## Band gaps of crystals with the zinc-blende structure

The table collects LDA results from FLEUR for the band gaps of 13 crystals with the zinc-blende structure. A relaxation with PBE+D3(BJ) provides the crystal structures used here. We take the mean atomic mass from the formula, so it does not depend on the calculations.

```
crystal  band gap (eV)  mean atomic mass (u)
HgO              0.000                108.29
CdS              0.848                 72.23
InN              0.000                 64.41
AgI              1.045                117.39
InSe             0.000                 96.90
ZnSe             1.051                 72.18
GaN              1.685                 41.87
ZnO              0.598                 40.69
CuBr             0.308                 71.72
CdO              0.000                 64.20
CdTe             0.457                120.00
ScSe             0.000                 61.96
GaS              0.000                 50.89
```

No consistent trend links the band gap to the mean atomic mass among the crystals listed. AgI and ZnSe have nearly the same band gap (1.045 eV and 1.051 eV), but their mean atomic mass differs clearly (117.39 u against 72.18 u).